Electron affinity, minimum direct gap and ionisation energy for a set of films with (110) faces that contain fluorine

For 7 films with (110) faces that contain fluorine, the table gives the electron affinity, minimum direct gap and ionisation energy. The calculations used HSE06 as implemented in VASP. We took the structures from earlier relaxations with PBEsol.

```
crystal	crystal structure	film	electron affinity (eV)	minimum direct gap (eV)	ionisation energy (eV)
CsF(110)	rock salt	17.1 Å	0.828	5.729	6.56
KF(110)	–	11 Å, K at the surface	0.887	6.221	7.11
ZrNF(110)	half-Heusler	9.1 Å	1.470	4.231	5.54
Mg3BrF5(110)	–	10 Å, Br at the surface	3.271	2.368	5.64
Cs2WCl4F2(110)	–	7 Å, F at the surface	3.291	0.834	4.12
Cu5Cl3F2(110)	–	9 Å, F at the surface	3.864	2.764	5.96
PdF4(110)	I4_1md	9.3 Å	8.764	1.584	10.27
```

- The minimum direct gap ranges from 0.834 eV for Cs2WCl4F2(110) to 6.221 eV for KF(110).
- There is a tendency for the minimum direct gap to decrease as the electron affinity increases.
- The tendency does not hold for KF(110) and CsF(110). Although the electron affinity of KF(110) is larger (0.887 eV against 0.828 eV), its minimum direct gap is larger (6.221 eV against 5.729 eV).